## Films with (001) faces that contain antimony: surface energy and work function

This memo reports surface energy and work function for 6 films with (001) faces that contain antimony. All values come from LDA calculations in SIESTA 5.4.2.

```
crystal,crystal structure,film,surface energy (J/m²),work function (eV)
NiSb2(001),Pnnm,11.7 Å,1.27,4.695
SbO2(001),C2/c,11.7 Å,1.79,6.473
Ni3Sn2Sb2(001),C2/m,15.1 Å,1.09,4.262
ScSb(001),rock salt,11.5 Å,0.76,4.380
CoSb2(001),P2_1/c,5.8 Å,1.07,4.428
PdBiSb(001),P-1,12.6 Å,0.57,4.152
```

The work function ranges from 4.152 eV for PdBiSb(001) up to 6.473 eV for SbO2(001). A higher surface energy usually goes with a larger work function in this set. The trend fails for Ni3Sn2Sb2(001) against ScSb(001): Ni3Sn2Sb2(001) leads in surface energy (1.09 J/m² against 0.76 J/m²), but its work function is smaller (4.262 eV against 4.380 eV).